**Point defects in crystals that contain silver: change in volume per atom and distance to the site's neighbours**

Using the unnamed code and PBEsol, the change in volume per atom and distance to the site's neighbours were calculated for 8 point defects in crystals that contain silver. The results are tabulated below.

| crystal | crystal structure | defect | change in volume (%) | mean distance to neighbours (Å) |
|---|---|---|---|---|
| InAgSe2 | I-42d | Si-doped, cell of 40 atoms | -1.055 | 2.3272 |
| CdAg5Sn2 | Pmm2 | Mg-doped, cell of 32 atoms | -0.441 | 2.9891 |
| GaAgO2 | Pna2_1 | Zn-doped, cell of 32 atoms | -0.368 | 1.9516 |
| CdAg2SnSeS3 | Cm | Zn-doped, cell of 32 atoms | -0.291 | 2.3790 |
| NiCu2Ag | P2_1/m | 6.25% Li | 0.240 | 2.5705 |
| CuAg2Sn | Pmm2 | 12.5% Au | 1.079 | 2.9258 |
| CsAgC2 | P4_2/mmc | Si-doped, cell of 32 atoms | 1.377 | 1.6618 |
| CsAg3S2 | C2/m | 25% Cl | 2.018 | 2.9070 |

Of all entries, CsAg3S2 with 25% Cl shows the largest change in volume per atom (2.018 %). At the other end stands Si-doped InAgSe2, with -1.055 %. Comparing the distance to the site's neighbours with the change in volume per atom across the table reveals no consistent pattern.